Properties of crystals that contain selenium: density and effective hole mass

Calculations with LDA, performed in VASP, provide the density and effective hole mass of the 14 crystals that contain selenium shown below.

| crystal | structure | density (g/cm³) | hole mass (mₑ) |
|---|---|---|---|
| Cd4Te2SeS | Pmm2 | 5.796 | 0.119 |
| ZnCd3TeSe3 | R3m | 5.859 | 0.141 |
| Zn2Cd4Te4SeS | C2 | 5.857 | 0.142 |
| ZnCdSe2 | P3m1 | 5.707 | 0.192 |
| MgZnCd4Se6 | Pm | 5.396 | 0.206 |
| MgZn3Cd2Se6 | P31m | 5.279 | 0.259 |
| Ga4TeSe2S | P3m1 | 5.157 | 0.263 |
| Zn6Te3SeS2 | Cm | 5.488 | 0.264 |
| Y2CdSe4 | spinel | 5.277 | 0.289 |
| ZnPb2SeS2 | Cm | 7.112 | 0.413 |
| CsHgSbSe2S | Cmc2_1 | 6.140 | 0.468 |
| Si2SeS3 | P-3m1 | 3.484 | 0.469 |
| Al3GaSe6 | R3 | 5.137 | 0.470 |
| CeSeO | half-Heusler | 6.618 | 1.153 |

No clear relation between the density and the effective hole mass is apparent in this table.

Whether every one of these crystals can actually be made is not settled by such calculations. Some are known only on paper.